**Results for crystals of space group P2/m that contain fluorine: density, lattice parameter a and band gap**

The table lists the density, lattice parameter a and band gap of 9 crystals of space group P2/m that contain fluorine, calculated with PBE in VASP. The mean atomic mass requires no calculation, as the formula determines it.

| crystal | density (g/cm³) | a (Å) | mean atomic mass (u) | band gap (eV) |
|---|---|---|---|---|
| LaYF6 | 4.3 | 4.5324 | 43 | 6.587 |
| ZnCo3F8 | 4.5 | 4.7362 | 33 | 0.514 |
| LaLuF6 | 5.6 | 4.4849 | 53 | 6.458 |
| Li6BrF5 | 2.6 | 6.1598 | 18 | 3.187 |
| BaSnF6 | 4.5 | 4.6235 | 46 | 1.004 |
| BaSiF6 | 4.0 | 4.6307 | 35 | 1.828 |
| BaTiF6 | 3.9 | 4.5954 | 37 | 1.432 |
| LaScF6 | 4.1 | 4.4365 | 37 | 4.800 |
| NaLiSc2F8 | 3.1 | 6.4134 | 23 | 5.960 |

With 6.4134 Å, NaLiSc2F8 shows the largest lattice parameter a. LaScF6 shows the smallest, with 4.4365 Å. A higher mean atomic mass mostly goes with a smaller lattice parameter a. The trend does not hold for BaSnF6 and LaScF6. Although the mean atomic mass of BaSnF6 is higher (46 u versus 37 u), its lattice parameter a, 4.6235 Å, is larger than that of LaScF6, 4.4365 Å. A mean lattice parameter a of 4.4846 Å is found for the 3 crystals that contain lanthanum, against 5.1932 Å for all others.

The band gaps given here, computed with PBE, are expected to lie below measured values.